This entry lists 11 crystals of space group Cmcm together with their transverse speed of sound and Poisson's ratio, which I obtained from PBEsol calculations in the unnamed plane-wave code.

\begin{tabular}{lrr}
\hline
crystal & transverse speed of sound (km/s) & Poisson's ratio \\
\hline
Hf3AlC & 3.04 & 0.2177 \\
Zr3AlN & 3.90 & 0.2331 \\
SrBiIO2 & 1.85 & 0.2660 \\
ZrV2C & 4.09 & 0.2669 \\
SrBiBrO2 & 1.82 & 0.2812 \\
Rh2W & 3.20 & 0.2888 \\
BaSr2O3 & 2.65 & 0.2932 \\
CsAg2I3 & 1.01 & 0.2965 \\
RbPbI3 & 1.10 & 0.3223 \\
SrBiClO2 & 1.63 & 0.3362 \\
ThPt & 1.39 & 0.4018 \\
\hline
\end{tabular}

Where the transverse speed of sound is higher, the Poisson's ratio tends to be lower, with some exceptions. ZrV2C does not fit this: its transverse speed of sound is higher than that of Hf3AlC (4.09 km/s against 3.04 km/s), yet its Poisson's ratio is higher (0.2669 against 0.2177). ZrV2C has the highest transverse speed of sound in the table, 4.09 km/s, and CsAg2I3 the lowest, 1.01 km/s.